**Computed density of states near the Fermi level, lattice parameter c and mean nearest-neighbour distance across crystals of space group Fddd**

Calculated with TM in VASP 6.6.1, the density of states near the Fermi level, lattice parameter c and mean nearest-neighbour distance of 6 crystals of space group Fddd are collected in the table below. No calculation is behind the mean atomic mass. It is fixed by the formula.

| crystal | DOS within 0.2 eV of the Fermi level (states/eV per atom) | c (Å) | mean nearest-neighbour distance (Å) | mean atomic mass (u) |
|---|---|---|---|---|
| Mo | 0.738 | 8.9127 | 2.64 | 96 |
| Nb | 1.121 | 9.8241 | 2.75 | 93 |
| WSi2 | 0.289 | 8.9070 | 2.58 | 80 |
| V | 1.355 | 8.8644 | 2.46 | 51 |
| Ti | 2.060 | 9.4060 | 2.77 | 48 |
| TiSi2 | 0.360 | 8.5083 | 2.52 | 35 |

- At the top of the lattice parameter c range sits Nb with 9.8241 Å. At the bottom is TiSi2 with 8.5083 Å.
- Crystals with a larger lattice parameter c mostly have a larger mean nearest-neighbour distance as well, though not in every case.
- Against the tendency, Nb shows a larger lattice parameter c than Ti (9.8241 Å vs. 9.4060 Å), while its mean nearest-neighbour distance is smaller (2.75 Å vs. 2.77 Å).